Results table: mean nearest-neighbour distance and formation energy of crystals that contain lithium

Below are 11 crystals that contain lithium with their mean nearest-neighbour distance and formation energy, as calculated using SIESTA 5.4.2 with PBE+D3(BJ). Unlike the other columns, the mean atomic mass is taken from the formula rather than calculated.

```
crystal              mean atomic mass (u)  mean nearest-neighbour distance (Å)  formation energy (eV/atom)
LiLaF4 (P-6m2)                         37                                 2.37                     −3.7766
LiInF4 (R-3m)                          33                                 2.11                     −2.8180
Li2BeSiO4 (Pc)                         14                                 1.72                     −2.6468
Li2O (antifluorite)                    10                                 1.98                     −2.0210
Li6IClO2 (P4/mmm)                      24                                 2.12                     −1.9056
NaLi3Br4 (Pm-3m)                       45                                 2.78                     −1.8588
Li2SO4 (P2_1/c)                        16                                 1.63                     −1.8556
LiBr (CsCl type)                       43                                 3.01                     −1.5630
Ba2NaLiSb2 (P-62m)                     91                                 3.25                     −0.9810
LiAgGeS3 (P2_1)                        47                                 2.30                     −0.6470
Li3As (P6/mmm)                         24                                 2.50                     −0.5623
```

As a general tendency, a larger mean nearest-neighbour distance goes with a higher mean atomic mass in this table. Against the tendency, Li2O shows a larger mean nearest-neighbour distance than Li2SO4 (1.98 Å vs. 1.63 Å), while its mean atomic mass is lower (10 u vs. 16 u). The largest mean nearest-neighbour distance in the table belongs to Ba2NaLiSb2 (3.25 Å), the smallest to Li2SO4 (1.63 Å).

Calculations of this kind do not show whether all of these crystals can be made, and some exist only on paper.